The table below lists the distance to the site's neighbours, maximum atomic spin moment, maximum gap near the Fermi level and change in volume per atom of 6 point defects in crystals that contain zirconium, which we calculate with HSE06 in the unnamed plane-wave code.

\begin{tabular}{lrrrrrr}
\hline
crystal & crystal structure & defect & mean distance to neighbours (Å) & max. spin moment of an atom (μB) & max. gap near the Fermi level (eV) & change in volume (\%) \\
\hline
ZrO2 & P4\_2/nmc & Rh-doped, cell of 48 atoms & 1.9691 & 0.640 & 2.398 & 0.36 \\
ZrSiO4 & I4\_1/amd & H-doped, cell of 36 atoms & 1.4691 & 0.230 & 4.878 & 0.93 \\
Zr3TiO8 & P-43m & Bi-doped, cell of 48 atoms & 2.0859 & 0.169 & 2.022 & 1.91 \\
ZrZnN2 & P3m1 & Si-doped, cell of 36 atoms & 2.5144 & 0.281 & 0.966 & 2.90 \\
BaZrO3 & cubic perovskite & 4.17\% P & 2.4379 & 0.473 & 1.440 & 3.13 \\
SrZrO3 & Pnma & 4.17\% P & 2.4685 & 0.489 & 1.665 & 3.39 \\
\hline
\end{tabular}

H-doped ZrSiO4 has the largest maximum gap near the Fermi level in the table, 4.878 eV, and Si-doped ZrZnN2 has the smallest, 0.966 eV. Crystals with a larger distance to the site's neighbours tend to have a smaller maximum gap near the Fermi level, though the relation is not strict. SrZrO3 with 4.17% P and BaZrO3 with 4.17% P go against this tendency: SrZrO3 with 4.17% P has the larger distance to the site's neighbours (2.4685 Å against 2.4379 Å), yet its maximum gap near the Fermi level is larger (1.665 eV against 1.440 eV).